## Band gap on the k-point mesh and net spin moment per atom in a set of crystals that contain vanadium

Here we look at 17 crystals that contain vanadium. Their band gap on the k-point mesh and net spin moment per atom were calculated with r2SCAN in VASP and are given in the table. We took the crystal structures as relaxed beforehand with PBE+U. Zero stands for any gap under 0.1 eV.

```
crystal     structure  gap on the k-point mesh (eV)  net moment per atom (μB)
VMn4CoO8          P-1                          1.00                     0.571
V3MnCu2O8        P31c                          0.24                     0.571
V4Co2O9F3          C2                          0.53                     0.500
NaVZnF6        P4_2nm                          1.11                     0.222
VFeO2F4          P3_1                          1.28                     0.208
Ba4V3O10         Fmm2                          0.00                     0.177
VZn4InO7     P6_3/mmc                          0.00                     0.154
Li6V2MnF18         P1                          0.00                     0.111
NaSrV2O6       P4/mmm                          0.00                     0.094
BaVP2O8          C2/c                          0.61                     0.083
Cs2VW3O12          Cm                          0.34                     0.056
Ca8VGe2O14         C2                          0.76                     0.040
CsMg2V3O10     P4/mmm                          0.00                     0.003
NaVZnO4          Cmcm                          3.37                     0.001
Ca2TiVO6          P-1                          0.26                     0.000
VZnGeO4          Pnma                          0.00                     0.000
V2Tl4O7         P-3m1                          2.67                     0.000
```

Averaged over the 3 crystals that contain manganese, the net spin moment per atom is 0.418 μB. For the rest it is 0.110 μB. Knowing the net spin moment per atom of a crystal here tells us little about its band gap on the k-point mesh.